This memo covers 10 crystals that contain titanium. For each, volume per atom and formation energy were calculated with PBE, using CP2K.

\begin{tabular}{lrr}
\hline
crystal & volume per atom (Å³) & formation energy (eV/atom) \\
\hline
Ba2HfTiO6 (P4mm) & 14.2 & -3.266 \\
Zr2HfTiO8 (P1) & 11.5 & -3.358 \\
CaTi2PbO6 (Pmm2) & 13.6 & -2.716 \\
TiAlW (P-6m2) & 16.0 & -0.031 \\
TiIrO4 (Cmmm) & 10.9 & -1.869 \\
TiSO (half-Heusler) & 13.9 & -1.385 \\
BaSr2Ti3O9 (Cmmm) & 12.6 & -3.129 \\
TiSiGe (Fdd2) & 15.2 & -0.431 \\
Ti2V2SiGe3 (Fmm2) & 15.2 & -0.308 \\
TiNbSi4 (I4/mmm) & 16.7 & -0.106 \\
\hline
\end{tabular}

Sorting by volume per atom roughly sorts by formation energy too. A larger volume per atom mostly means a higher formation energy. Ba2HfTiO6 and TiIrO4 do not fit. With 14.2 Å³ against 10.9 Å³, Ba2HfTiO6 has the larger volume per atom. Its formation energy, −3.266 eV/atom, is nonetheless lower than that of TiIrO4, −1.869 eV/atom. Grouped by whether they contain oxygen: mean volume per atom is 12.8 Å³ for the 6 that do and 15.8 Å³ for those that do not. The volume per atom of TiNbSi4 is the largest in the set (16.7 Å³). The volume per atom of TiIrO4 is the smallest (10.9 Å³). Expect slightly large volumes from PBE, and so slightly low densities.